**Results for volume per atom, band gap and density of crystals that contain barium**

In the table that follows, 11 crystals that contain barium are listed together with their volume per atom, band gap and density, as calculated with AM05 in VASP.

| crystal | structure | volume per atom (Å³) | band gap (eV) | density (g/cm³) |
|---|---|---|---|---|
| Ba2MgWS6 | Fm-3m | 22.640 | 0.0 | 5.0 |
| Ba2MgWO6 | Fm-3m | 13.221 | 2.8 | 7.3 |
| Ba2MgWSe6 | Fm-3m | 26.038 | 0.0 | 6.1 |
| BaZrO3 | I4/mcm | 14.653 | 3.3 | 6.3 |
| BaSe3 | P-42_1m | 27.561 | 1.0 | 5.6 |
| BaIn2 | Imma | 31.432 | 0.0 | 6.5 |
| BaNaHfBiO6 | F-43m | 14.197 | 1.4 | 7.5 |
| BaNaSnBiO6 | F-43m | 14.264 | 0.0 | 6.8 |
| Ba2TiSnO6 | Fm-3m | 13.308 | 3.0 | 6.7 |
| Ba2TaBiO6 | R-3 | 15.624 | 2.5 | 8.1 |
| Ba2SnO4 | I4/mmm | 16.328 | 2.8 | 6.6 |

The values of the volume per atom extend from 13.221 Å³, obtained for Ba2MgWO6, up to 31.432 Å³, obtained for BaIn2. A tendency is seen for the density to decrease as the volume per atom increases: crystals with a larger volume per atom mostly show a lower density.

The tendency does not hold for Ba2TaBiO6 and Ba2TiSnO6. Here Ba2TaBiO6 has the larger volume per atom (15.624 Å³, against 13.308 Å³ for Ba2TiSnO6), but its density, 8.1 g/cm³, is higher than the 6.7 g/cm³ found for Ba2TiSnO6. Ba2TaBiO6 is the denser of the two even though its volume per atom is larger. The reason lies entirely in the atomic masses: the mean atomic mass of Ba2TaBiO6 is 76 u, against 54 u for Ba2TiSnO6. Another deviation is observed for BaIn2 and Ba2MgWS6. Of the two, the larger volume per atom belongs to BaIn2, at 31.432 Å³ against 22.640 Å³, whereas the density of BaIn2 is higher, at 6.5 g/cm³ against 5.0 g/cm³. Despite the larger volume per atom of BaIn2, its density exceeds that of Ba2MgWS6. This follows wholly from the heavier atoms of BaIn2, whose mean atomic mass is 122 u, compared with 68 u for Ba2MgWS6. The mean volume per atom is 14.514 Å³ among the 7 crystals that contain oxygen and 26.918 Å³ among the remaining ones. In the series Ba2MgWO6 13.221 Å³, Ba2MgWS6 22.640 Å³, Ba2MgWSe6 26.038 Å³, in which a single element is replaced by the next one down its group, the volume per atom rises at each step.

Compared with measurement, band gaps from AM05 are usually too small. Not all of the crystals considered here are necessarily accessible in practice. Calculations of this kind do not decide that question, and some of the crystals exist only on paper.